# Calculated formation energy and mean nearest-neighbour distance of crystals that contain titanium

Below are 10 crystals that contain titanium with their formation energy and mean nearest-neighbour distance. The values come from PBE calculations in GPAW.

| crystal | formation energy (eV/atom) | mean nearest-neighbour distance (Å) |
|---|---|---|
| TiAl4Cu (Amm2) | −0.274 | 2.7307 |
| TiNb2C (P6_3/mmc) | −0.328 | 2.3875 |
| TiMoC2 (R-3m) | −0.496 | 2.1658 |
| Ti3TaSi4 (Pm) | −0.693 | 2.4941 |
| HfTiSi2 (Pmn2_1) | −0.783 | 2.5379 |
| Ti2CuS4 (spinel) | −1.175 | 2.3161 |
| TiP (P6_3/mmc) | −1.212 | 2.4673 |
| ZrTi4N5 (Immm) | −1.674 | 2.1320 |
| ZrTiGe2O8 (P2) | −2.343 | 1.9328 |
| TiAlO3 (R3c) | −2.780 | 1.9181 |

The extremes of mean nearest-neighbour distance are TiAl4Cu with 2.7307 Å and TiAlO3 with 1.9181 Å. There is a general tendency for the formation energy to increase with the mean nearest-neighbour distance. HfTiSi2 and TiNb2C go against this: HfTiSi2 has the larger mean nearest-neighbour distance (2.5379 Å against 2.3875 Å), yet its formation energy is lower (−0.783 eV/atom against −0.328 eV/atom).